Below are 10 crystals of space group Pmm2 that contain vanadium, each with its lattice parameter a and formation energy as calculated with PBE in CP2K.

| crystal | a (Å) | formation energy (eV/atom) |
|---|---|---|
| VSnPbC | 3.1873 | 0.6415 |
| ZrHf2VO8 | 3.5387 | -3.1252 |
| TiV2MoSi8 | 3.4533 | -0.2938 |
| ZrTiTaV | 3.3474 | 0.1438 |
| ZrTi2VSi2Ge2 | 3.6877 | -0.4216 |
| Ti2NbVSi4 | 3.5110 | -0.3958 |
| TaVO5 | 3.7277 | -2.5575 |
| ZrV2SnH2 | 3.9518 | -0.0748 |
| ZrVSnC | 3.0983 | 0.6288 |
| ScZrTaV | 3.4042 | 0.2612 |

Crystals with a larger lattice parameter a mostly have a lower formation energy. Compare ZrV2SnH2 and ZrHf2VO8. The lattice parameter a of ZrV2SnH2 is larger, 3.9518 Å against 3.5387 Å, but its formation energy is higher: -0.0748 eV/atom against -3.1252 eV/atom. Split the table: 3 crystals contain tin. Their mean formation energy is 0.3985 eV/atom, against -0.9127 eV/atom for the rest. The lattice parameter a of ZrHf2VO8 is 3.5387 Å, that of Ti2NbVSi4 3.5110 Å, close to each other. Yet the formation energy is -3.1252 eV/atom for ZrHf2VO8 and -0.3958 eV/atom for Ti2NbVSi4.